**Computed effective electron mass, effective hole mass and minimum direct gap for crystals of two elements**

Using FLEUR MaX-R8.1 with revPBE, the effective electron mass, effective hole mass and minimum direct gap were calculated for 6 crystals of two elements, and the results are collected below. The geometries were not optimised in these runs but taken from relaxations performed with PBE. The mean atomic mass is not a calculated result but follows directly from the chemical formula.

\begin{tabular}{lrrrr}
\hline
crystal & mean atomic mass (u) & electron mass (mₑ) & hole mass (mₑ) & minimum direct gap (eV) \\
\hline
HfO2 & 70.16 & 0.85 & 0.7 & 3.9 \\
CdF2 & 50.14 & 0.39 & 2.8 & 3.6 \\
ZrO2 & 41.07 & 0.83 & 0.7 & 3.8 \\
TiO2 & 26.62 & 0.77 & 0.6 & 1.8 \\
CaF2 & 26.02 & 0.56 & 2.1 & 7.7 \\
MgF2 & 20.77 & 0.50 & 2.1 & 7.0 \\
\hline
\end{tabular}

The largest effective electron mass in the table belongs to HfO2 (0.85 mₑ). The smallest belongs to CdF2 (0.39 mₑ). A larger effective electron mass is, for the most part, accompanied by a smaller effective hole mass. The tendency does not hold for HfO2 compared with TiO2. Although the effective electron mass of HfO2 is larger, 0.85 mₑ as opposed to 0.77 mₑ, its effective hole mass of 0.7 mₑ is larger than the 0.6 mₑ of TiO2. The effective electron mass increases monotonically along the series TiO2 0.77 mₑ, ZrO2 0.83 mₑ, HfO2 0.85 mₑ, in which only one element changes down its group. A mean effective electron mass of 0.82 mₑ is found for the 3 entries that contain oxygen, as against 0.48 mₑ for the others.